Net spin moment per atom, surface energy and work function for films that contain zinc

The table lists 11 films that contain zinc. For each, it gives the net spin moment per atom, surface energy and work function. The values were calculated with PBE in GPAW 26.7.0.

| crystal | crystal structure | film | net moment per atom (μB) | surface energy (J/m²) | work function (eV) |
|---|---|---|---|---|---|
| ZnFeCo2(110) | P4/mmm | 6.1 Å | 1.4 | 2.0 | 4.805 |
| Mn2ZnAl(110) | P4/mmm | 3.9 Å | 1.7 | 1.7 | 4.300 |
| Mn3Zn2Al(110) | P4/mmm | 3.9 Å | 1.8 | 1.7 | 4.268 |
| MnZn(110) | CsCl type | 4.2 Å | 1.8 | 1.5 | 4.449 |
| MnZn2Cu(110) | P4/mmm | 3.8 Å | 0.9 | 1.3 | 4.180 |
| MnZnPd2(110) | Pmmm | 9.0 Å | 1.1 | 1.2 | 4.591 |
| ZnCo(10-10) | NiAs type | 9.0 Å | 0.7 | 1.1 | 4.466 |
| MnZn3(0001) | P6_3/mmc | 8.7 Å | 0.9 | 1.0 | 4.298 |
| ZnFeNiSn(110) | P4mm | 6.4 Å | 0.6 | 0.7 | 4.432 |
| MnZnTe2(10-10) | P-3m1 | 3.6 Å | 1.2 | 0.3 | 4.600 |
| Zn2CrTe3(010) | Imm2 | 13.2 Å | 0.7 | 0.2 | 4.793 |

Surface energy and net spin moment per atom tended to rise together. A higher surface energy usually came with a larger net spin moment per atom. An exception appeared with ZnCo(10-10). Its surface energy of 1.1 J/m² exceeded the 0.3 J/m² of MnZnTe2(10-10). Its net spin moment per atom of 0.7 μB was nonetheless smaller than that of MnZnTe2(10-10), which was 1.2 μB.